For 7 crystals that contain cadmium I calculated the band gaps with DD-r2SCANH, running the calculations in VASP 6.6.1. The table lists the results. The structures used here had already been relaxed with r2SCAN. The column with the mean atomic mass comes from the formulas, not from the calculations.

```
crystal      structure  band gap (eV)  mean atomic mass (u)
Zn2CdC3N6         C2/m          4.370                  30.3
CdCN2             R-3m          4.553                  38.1
CdZnS2           P-4m2          3.055                  60.5
MgCdSe2            R3m          2.774                  73.7
MgCdSe2          P-4m2          2.959                  73.7
CsCd4P3         P4/mmm          1.175                  84.4
CdSe       zinc blende          1.535                  95.7
```

I find the largest band gap for CdCN2 (4.553 eV) and the smallest band gap for CsCd4P3 (1.175 eV). The mean atomic mass and the band gap tend to run against each other: where the mean atomic mass is higher, the band gap is mostly smaller. Against this tendency, the band gap of CdCN2 (4.553 eV) is larger than that of Zn2CdC3N6 (4.370 eV), although CdCN2 has a higher mean atomic mass (38.1 u against 30.3 u).